Below are 9 point defects in crystals that contain oxygen. For each, defect formation energy, maximum shift of a host atom and gap between filled and empty levels were calculated with PBEsol, using the unnamed plane-wave code.

| crystal | crystal structure | defect | defect formation energy (eV) | max. shift of a host atom (Å) | gap between filled and empty levels (eV) |
|---|---|---|---|---|---|
| LaLuY2O6 | P3m1 | La-on-Y antisite (4-fold site), cell of 30 atoms | 0.563 | 0.084 | 3.7 |
| MgTiTa2O8 | P2 | O interstitial, cell of 25 atoms | 1.714 | 0.591 | 2.6 |
| Ca3SiO5 | R3m | O vacancy (site 2 of 9), cell of 26 atoms | 5.808 | 0.305 | 2.4 |
| Mg2ZnCdO4 | P3m1 | Zn interstitial, cell of 33 atoms | 1.981 | 1.260 | 0.5 |
| Mg2BiSb3O12 | Cmm2 | O vacancy (site 2 of 6), cell of 35 atoms | 3.494 | 0.264 | 0.2 |
| HfSnO4 | P-42_1m | Hf vacancy, cell of 47 atoms | 17.699 | 0.234 | 0.0 |
| Ba3MgTaNbO9 | P3m1 | Ba vacancy (site 1 of 3), cell of 29 atoms | 9.333 | 0.092 | 0.0 |
| SnO2 | P4_2/mnm | Li interstitial, cell of 25 atoms | −0.922 | 0.122 | 0.0 |
| K4IrO4 | I4/m | O vacancy, cell of 35 atoms | 3.562 | 0.542 | 0.0 |

The Zn interstitial in Mg2ZnCdO4 has the largest maximum shift of a host atom in the table, 1.260 Å. The smallest maximum shift of a host atom belongs to the La-on-Y antisite in LaLuY2O6, with 0.084 Å. The gap between filled and empty levels and the maximum shift of a host atom show no clear relation in this table.

Conditions: neutral defects, with atoms exchanged with the pure elements.